Calculations with PBE+D3(BJ) in VASP 6.6.1 give the band gap, effective electron mass and effective hole mass of the 19 single layers shown in the table.

| crystal | band gap (eV) | electron mass (mₑ) | hole mass (mₑ) |
|---|---|---|---|
| BiSb5Te6Se3 | 0.7 | 0.1 | 0.228 |
| Bi2Sb4Te6Se3 | 0.7 | 0.1 | 0.468 |
| Bi2SeS2 | 1.0 | 0.1 | 0.694 |
| NbBiC2 | 0.9 | 0.3 | 0.685 |
| PbIBr | 2.8 | 0.3 | 1.443 |
| MgAl2S4 | 2.1 | 0.3 | 0.663 |
| Ga2Sb4Te3Se6 | 0.7 | 0.4 | 0.525 |
| Al2TeSe | 1.6 | 0.4 | 0.227 |
| Sc2Te3 | 0.4 | 0.5 | 0.160 |
| PtSnSeS3 | 1.2 | 0.5 | 0.490 |
| W4Se7S | 1.6 | 0.6 | 0.448 |
| Hf2Sn2Se5S3 | 0.9 | 0.6 | 0.325 |
| Mo2Se3S | 1.6 | 0.6 | 0.652 |
| GaB3AsN3 | 0.4 | 0.6 | 0.256 |
| Ta2BiPS4O4 | 2.4 | 0.6 | 2.566 |
| Mg2ZnCl6 | 5.1 | 0.7 | 1.407 |
| Cd3HgBr3Cl5 | 2.7 | 0.8 | 0.904 |
| LaScTe3 | 0.8 | 1.4 | 0.579 |
| CuTe2Cl | 0.9 | 1.6 | 0.787 |

The effective hole mass ranges from 0.160 mₑ for Sc2Te3 to 2.566 mₑ for Ta2BiPS4O4. The band gap broadly follows the effective hole mass: crystals whose effective hole mass is larger mostly have a larger band gap. Although the effective hole mass of Ga2Sb4Te3Se6 is larger than that of Al2TeSe (0.525 mₑ against 0.227 mₑ), its band gap is smaller (0.7 eV against 1.6 eV). The tendency likewise fails for NbBiC2 and W4Se7S, since NbBiC2 combines the larger effective hole mass, 0.685 mₑ against 0.448 mₑ, with a smaller band gap, 0.9 eV against 1.6 eV.